We look at the net spin moment per atom and density of states near the Fermi level of 6 crystals of two elements. The numbers are calculated, not measured. The method is r2SCAN, and the program is the unnamed code. The column for mean atomic mass comes from the chemical formula alone.

| crystal | net moment per atom (μB) | DOS within 0.2 eV of the Fermi level (states/eV per atom) | mean atomic mass (u) |
|---|---|---|---|
| VSe (NiAs type) | 1.49 | 0.09 | 65 |
| ScCo2 (cubic Laves) | 0.70 | 0.97 | 54 |
| TiGa2 (P6/mmm) | 0.19 | 0.70 | 62 |
| TiAg3 (P6_3/mmc) | 0.41 | 0.72 | 93 |
| MnNi3 (Cu3Au type) | 1.39 | 0.47 | 58 |
| Gd2C (R-3m) | 5.16 | 0.42 | 109 |

ScCo2 has the highest density of states near the Fermi level here, 0.97 states/eV per atom. VSe has the lowest, 0.09 states/eV per atom. The net spin moment per atom and the density of states near the Fermi level tend to move in opposite directions. A larger net spin moment per atom mostly comes with a lower density of states near the Fermi level. One exception is ScCo2 against TiGa2. ScCo2 has the larger net spin moment per atom (0.70 μB against 0.19 μB). Yet its density of states near the Fermi level is higher: 0.97 states/eV per atom against 0.70 states/eV per atom.